## Computed lattice parameter a and degree of spin polarisation near the Fermi level of crystals of space group P3m1 that contain carbon

The table lists lattice parameter a and degree of spin polarisation near the Fermi level for 9 crystals of space group P3m1 that contain carbon. I calculated every value with PBE, running VASP 6.6.1.

| crystal | a (Å) | degree of spin polarisation (%) |
|---|---|---|
| VSiSnC | 3.3792 | 51 |
| VInSnC | 3.5012 | 38 |
| V3Ge2Sn2C3 | 3.3983 | 31 |
| CrFeCN | 3.3015 | 21 |
| HfCrWC3 | 3.1450 | 18 |
| TiWCN | 2.9345 | 17 |
| HfVC | 3.1012 | 11 |
| TiSiSnC | 3.3136 | 10 |
| TiV4CN4 | 2.7909 | 6 |

Crystals with a larger lattice parameter a mostly have a higher degree of spin polarisation near the Fermi level as well, though not in every case. TiSiSnC and HfCrWC3 go the other way. The lattice parameter a is 3.3136 Å for TiSiSnC and 3.1450 Å for HfCrWC3, so larger for TiSiSnC, but the degree of spin polarisation near the Fermi level of TiSiSnC is lower, 10 % against 18 %. A mean lattice parameter a of 3.3981 Å holds for the 4 crystals that contain tin, compared with 3.0546 Å for the others. The largest lattice parameter a belongs to VInSnC (3.5012 Å), while TiV4CN4 has the smallest (2.7909 Å).

One caveat: calculations like these can't show that every crystal here can be made, and some exist only on paper.